Table of band gaps for crystals of space group Cmmm

Using GPAW 26.7.0 with TASK, we calculated the band gaps of 10 crystals of space group Cmmm. Here are the numbers. All calculations start from structures relaxed with PBEsol. We list the mean atomic mass for reference. It is taken from the formula rather than computed.

```
crystal   mean atomic mass (u)  band gap (eV)
SiGeO4                      27          4.763
ZrSiO4                      31          2.735
TiGeO4                      31          2.155
SnSiO4                      35          3.923
ZrGeO4                      38          2.642
GeSnO4                      43          2.460
HfSiO4                      45          3.346
HfGeO4                      53          2.974
Y4TeSeO4                    63          2.870
Ta2O5                       63          3.203
```

- Looking at the band gap, SiGeO4 comes out on top with 4.763 eV, and TiGeO4 comes last with 2.155 eV.
- Comparing the mean atomic mass with the band gap across the table shows no clear pattern.
- On average, the band gap is 3.692 eV for the 4 crystals that contain silicon and 2.717 eV for all others.
- Going down the group in the series TiGeO4 2.155 eV, ZrGeO4 2.642 eV, HfGeO4 2.974 eV, the band gap increases at every step.